Using SIESTA with LDA, we calculated the minimum direct gap and volume per atom of 18 crystals of three elements. The table summarizes the values.

| crystal | structure | minimum direct gap (eV) | volume per atom (Å³) |
|---|---|---|---|
| GaCuBr4 | C2/m | 0.421 | 23.5 |
| In2SeS | P-3m1 | 0.459 | 27.0 |
| AlGa2Sb3 | Imm2 | 0.508 | 28.4 |
| GaAlSb2 | P-4m2 | 0.579 | 28.5 |
| MgGeAs2 | I-42d | 0.600 | 24.5 |
| ZnCd3Se4 | I-42m | 0.609 | 22.6 |
| TiSO | P-4m2 | 0.733 | 16.4 |
| K4ZnP2 | R-3m | 1.096 | 31.5 |
| CaZn3O4 | Amm2 | 1.384 | 13.0 |
| TaVO5 | P2_1/m | 1.652 | 12.5 |
| Ca2PI | P3m1 | 2.084 | 30.6 |
| YIn3O6 | R3 | 2.112 | 13.0 |
| MgCdS2 | I-42d | 2.253 | 22.9 |
| Ba2SrO3 | Cmcm | 2.526 | 18.3 |
| Zr3Hf2O10 | R-3m | 3.645 | 10.5 |
| ZnBe3O4 | Pm | 3.893 | 7.8 |
| CdCO3 | R-3c | 3.911 | 11.0 |
| ZrHfO4 | I-4m2 | 4.218 | 13.7 |

The volume per atom and the minimum direct gap mostly move in opposite directions. A crystal with a larger volume per atom usually has a smaller minimum direct gap. Comparing K4ZnP2 with GaCuBr4 shows an exception. The volume per atom of K4ZnP2 is larger (31.5 Å³ against 23.5 Å³), while its minimum direct gap is larger (1.096 eV against 0.421 eV). Of the crystals in the table, K4ZnP2 has the largest volume per atom, at 31.5 Å³, and ZnBe3O4 has the smallest, at 7.8 Å³.